# Calculated minimum direct gap and mean nearest-neighbour distance: crystals that contain magnesium

For 13 crystals that contain magnesium, we calculated the minimum direct gap and mean nearest-neighbour distance with r2SCAN, using VASP 6.6.1. The results are collected in the table. You do not need a calculation for the mean atomic mass: it is determined by the formula alone.

| crystal | structure | minimum direct gap (eV) | mean atomic mass (u) | mean nearest-neighbour distance (Å) |
|---|---|---|---|---|
| CaMgAsCl | Pmm2 | 0.22 | 43.7 | 2.64 |
| Mg3Hg2O5 | R-3m | 0.95 | 55.4 | 2.18 |
| MgZn3Te2S2 | P3m1 | 1.02 | 67.5 | 2.47 |
| MgCd6Te6Se | Cm | 1.26 | 110.2 | 2.78 |
| Cs2Mg2SbP | P4mm | 1.37 | 77.9 | 3.08 |
| Mg3Zn2CdO6 | P3m1 | 1.42 | 34.3 | 1.98 |
| CaMgNF | I-4m2 | 1.49 | 24.3 | 2.25 |
| Y4MgZnS8 | F-43m | 1.61 | 50.1 | 2.52 |
| Mg3CdTe2S2 | Cmm2 | 1.90 | 63.1 | 2.57 |
| Mg5Zn3Se4S4 | Cm | 2.48 | 47.6 | 2.44 |
| SrMgTi2O6 | I4mm | 3.02 | 30.4 | 1.94 |
| MgV2O6 | C2/m | 3.06 | 24.7 | 1.74 |
| MgSe | P4_2/mnm | 3.29 | 51.6 | 2.55 |

The largest mean nearest-neighbour distance in the table belongs to Cs2Mg2SbP and the smallest mean nearest-neighbour distance to MgV2O6. On the whole, the mean nearest-neighbour distance rises with the mean atomic mass: where the mean atomic mass is higher, the mean nearest-neighbour distance is mostly larger too. One exception is Mg3Hg2O5, whose mean atomic mass of 55.4 u is higher than the 43.7 u of CaMgAsCl, whilst its mean nearest-neighbour distance, 2.18 Å, is smaller than 2.64 Å. Likewise, MgZn3Te2S2 has a higher mean atomic mass than MgSe (67.5 u and 51.6 u), although the mean nearest-neighbour distance of MgZn3Te2S2, 2.47 Å, is smaller than the 2.55 Å found for MgSe.